The following table holds density of states near the Fermi level, formation energy and net spin moment per atom of 8 crystals that contain germanium, as computed with PBEsol in GPAW. Mean atomic mass needs no calculation. The formula fixes it.

| crystal | mean atomic mass (u) | DOS within 0.2 eV of the Fermi level (states/eV per atom) | formation energy (eV/atom) | net moment per atom (μB) |
|---|---|---|---|---|
| FeGePb (Ima2) | 111.9 | 0.642 | 0.18 | 0.544 |
| V3Pd3Pt2Ge2 (P3m1) | 100.8 | 1.071 | 0.01 | 0.208 |
| Mn2CoAuGe2 (P-6m2) | 85.2 | 0.805 | 0.07 | 1.058 |
| Pd3Ru3Si2Ge (P-6) | 83.5 | 0.947 | −0.36 | 0.032 |
| MnRh2Ge (Heusler) | 83.3 | 0.534 | −0.39 | 1.145 |
| MnNiRuGe (F-43m) | 71.8 | 0.752 | −0.16 | 1.045 |
| Mn3Ge (Pm-3n) | 59.4 | 1.401 | −0.07 | 0.520 |
| Fe2SiGe (Pmn2_1) | 53.1 | 0.813 | −0.29 | 0.646 |

The density of states near the Fermi level spans from 0.534 states/eV per atom for MnRh2Ge to 1.401 states/eV per atom for Mn3Ge. The table shows the net spin moment per atom mostly running against the density of states near the Fermi level: higher density of states near the Fermi level, smaller net spin moment per atom. Not every pair follows the pattern. For Mn2CoAuGe2 and FeGePb, the densities of states near the Fermi level are 0.805 states/eV per atom and 0.642 states/eV per atom, so Mn2CoAuGe2 has the higher density of states near the Fermi level, yet the net spin moments per atom are 1.058 μB and 0.544 μB, and the net spin moment per atom of Mn2CoAuGe2 is the larger one.